Computed bulk modulus, longitudinal speed of sound and transverse speed of sound across crystals of the Cu3Au type that contain nickel

The bulk modulus, longitudinal speed of sound and transverse speed of sound of 13 crystals of the Cu3Au type that contain nickel were computed in LAMMPS 22 Jul 2025 at the EAM level and are listed here.

| crystal | bulk modulus (GPa) | longitudinal speed of sound (km/s) | transverse speed of sound (km/s) |
|---|---|---|---|
| NiAg3 | 118.3 | 4.155 | 2.0 |
| NiCu3 | 132.6 | 4.900 | 2.6 |
| ZrNi3 | 134.2 | 4.904 | 2.5 |
| Al3Ni | 142.5 | 7.423 | 4.0 |
| Ni3Au | 145.8 | 4.116 | 2.0 |
| Ni3Pd | 157.1 | 4.965 | 2.5 |
| NiAu3 | 164.4 | 3.534 | 1.5 |
| Ni3Cu | 168.2 | 5.570 | 3.0 |
| NiPd3 | 183.0 | 4.760 | 2.2 |
| AlNi3 | 184.6 | 6.045 | 3.0 |
| Fe3Ni | 207.2 | 5.986 | 3.1 |
| Ni3Pt | 211.1 | 4.757 | 2.3 |
| NiPt3 | 265.3 | 4.348 | 2.0 |

In most pairs, the crystal with the higher longitudinal speed of sound also has the higher transverse speed of sound. The tendency fails for Ni3Pd and NiCu3. Although Ni3Pd has the higher longitudinal speed of sound, 4.965 km/s against 4.900 km/s, its transverse speed of sound of 2.5 km/s is lower than the 2.6 km/s of NiCu3. Al3Ni has the highest transverse speed of sound, 4.0 km/s, while NiAu3 has the lowest, 1.5 km/s. In the series NiCu3 2.6 km/s, NiAg3 2.0 km/s, NiAu3 1.5 km/s, one element moves down a group, and the transverse speed of sound falls at each step.